Crystals of space group P2/c: lattice parameter a, density, formation energy and minimum direct gap

The lattice parameter a, density, formation energy and minimum direct gap were calculated for 6 crystals of space group P2/c. The method is HSE06. The program is the unnamed code.

| crystal | a (Å) | density (g/cm³) | formation energy (eV/atom) | minimum direct gap (eV) |
|---|---|---|---|---|
| NbTlO4 | 4.968 | 7.875 | -1.873 | 3.789 |
| ScTaO4 | 4.801 | 6.906 | -3.349 | 5.837 |
| NbInO4 | 4.844 | 6.260 | -2.329 | 5.025 |
| NbGaO4 | 4.602 | 5.944 | -2.414 | 4.897 |
| ZnMoO4 | 4.700 | 5.674 | -1.794 | 3.771 |
| MgWS4 | 5.735 | 4.556 | -0.647 | 0.464 |

Crystals with a higher density mostly have a larger minimum direct gap. One exception is NbTlO4. It has a higher density than NbInO4 (7.875 g/cm³ against 6.260 g/cm³), but a smaller minimum direct gap (3.789 eV against 5.025 eV). Consider NbGaO4 5.944 g/cm³, NbInO4 6.260 g/cm³, NbTlO4 7.875 g/cm³. One element goes down a group from each crystal to the next. The density rises every time.